### Calculated density and lattice parameter a of crystals of space group I4/mmm

Calculations with VASP 6.6.1 at the mBEEF level yielded the density and lattice parameter a reported below for 11 crystals of space group I4/mmm.

| crystal | density (g/cm³) | a (Å) |
|---|---|---|
| Sn3Te2Se | 6.308 | 4.4107 |
| Ti3WC4 | 7.800 | 4.3028 |
| Ti3VC4 | 5.178 | 4.2704 |
| Sr2TiO4 | 4.947 | 3.9053 |
| Al3W | 7.467 | 3.7954 |
| Ca2GeO4 | 4.342 | 3.7495 |
| Ti2Ta3 | 12.473 | 3.2759 |
| TaNb6 | 10.014 | 3.2665 |
| Ta3W2 | 18.424 | 3.1977 |
| WSi2 | 10.105 | 3.1855 |
| Hf6Ta | 14.272 | 3.1143 |

The lattice parameter a ranges from 3.1143 Å for Hf6Ta to 4.4107 Å for Sn3Te2Se. Across the table, the lattice parameter a generally runs opposite to the density: where the density is higher, the lattice parameter a is usually smaller. For Ti3WC4 and Ca2GeO4 the tendency does not hold. With 7.800 g/cm³, the density of Ti3WC4 is higher than the 4.342 g/cm³ of Ca2GeO4, yet its lattice parameter a, 4.3028 Å, is larger than 3.7495 Å.